Using r2SCAN+D3(BJ)-ATM in the unnamed code, we calculate the change in volume per atom, gap between filled and empty levels, maximum atomic spin moment and distance to the site's neighbours for each of 11 point defects in crystals that contain oxygen. The table shows the values.

```
crystal    crystal structure                      defect  change in volume (%)  gap between filled and empty levels (eV)  max. spin moment of an atom (μB)  mean distance to neighbours (Å)
Na3InP2O8               C2/m  Sn-doped, cell of 56 atoms                 3.201                                     1.055                             0.699                             1.93
Na3VO4                 I-42m  Sn-doped, cell of 32 atoms                 3.021                                     0.000                             0.200                             1.95
LiTaO3                   R3c                    12.5% Ga                −0.320                                     0.668                             0.559                             1.97
CdSnO3                  Pnma  Ga-doped, cell of 40 atoms                −1.205                                     0.000                             0.126                             2.01
LiNbO3                   R-3  Sn-doped, cell of 40 atoms                 0.610                                     0.000                             0.221                             2.07
MgO2                    Pa-3  Li-doped, cell of 48 atoms                −0.090                                     0.000                             0.070                             2.10
ZrSiO4              I4_1/amd  As-doped, cell of 48 atoms                 3.484                                     1.333                             0.332                             2.13
Ta2O5                   Cmmm   Y-doped, cell of 28 atoms                 2.378                                     0.000                             0.342                             2.23
SnO2                  rutile                     12.5% P                13.273                                     0.000                             0.557                             2.41
TiO2                    Pnma  As-doped, cell of 24 atoms                 5.452                                     0.100                             0.392                             2.48
Sr3V2O8                 R-3m  Na-doped, cell of 26 atoms                −0.690                                     0.000                             0.164                             2.72
```

In this table, distance to the site's neighbours and gap between filled and empty levels show no clear relation. With almost equal distance to the site's neighbours, 1.95 Å for Sn-doped Na3VO4 and 1.97 Å for LiTaO3 with 12.5% Ga, the two crystals still differ clearly in gap between filled and empty levels (0.000 eV and 0.668 eV). The distance to the site's neighbours ranges from 1.93 Å for Sn-doped Na3InP2O8 to 2.72 Å for Na-doped Sr3V2O8.